Calculated work function and mean nearest-neighbour distance across films with (001) faces

For 8 films with (001) faces, we calculate the work function and mean nearest-neighbour distance with PBE, running the calculations in GPAW, and collect the results in the table below.

```
crystal,crystal structure,film,work function (eV),mean nearest-neighbour distance (Å)
Nb3V2B5(001),–,"8 Å, V at the surface",4.062,2.0334
BaSn(001),Cmcm,9.5 Å,2.982,3.3051
TiC(001),–,"9 Å, Ti at the surface",4.431,2.1262
AlNi(001),Pmmn,20.4 Å,3.845,2.4569
WMo2Si6(001),C222,19.9 Å,4.185,2.5352
RuGe(001),P2_13,7.3 Å,4.611,2.4837
NbMoC2(001),–,"9 Å, Mo at the surface",4.116,2.1355
RhGe(001),Pnma,9.7 Å,4.476,2.4681
```

This set of crystals reveals no clear connection between the work function and the mean nearest-neighbour distance. Between BaSn(001), at 2.982 eV, and RuGe(001), at 4.611 eV, lie the work functions of all the other crystals.